Calculated band gaps are given for 6 crystals of space group P4/mmm that contain oxygen, using PBE as implemented in GPAW. The structures used here come from relaxations with PBEsol. Mean atomic mass is derived from composition, not from the calculations.

\begin{tabular}{lrr}
\hline
crystal & mean atomic mass (u) & band gap (eV) \\
\hline
NaLaHf2O6 & 61.49 & 3.593 \\
NaLaZr2O6 & 44.03 & 3.196 \\
HfSn2Pb3O9 & 78.77 & 2.117 \\
NaLaTi2O6 & 35.36 & 2.030 \\
BaSn2PbO6 & 67.79 & 1.213 \\
La2MnAlO6 & 45.57 & 0.000 \\
\hline
\end{tabular}

We find the smallest band gap for La2MnAlO6, 0.000 eV, and the largest for NaLaHf2O6, 3.593 eV. The tabulated values show no consistent link between band gap and mean atomic mass. Among the 3 crystals that contain sodium, the mean band gap is 2.940 eV. For all others it is 1.110 eV.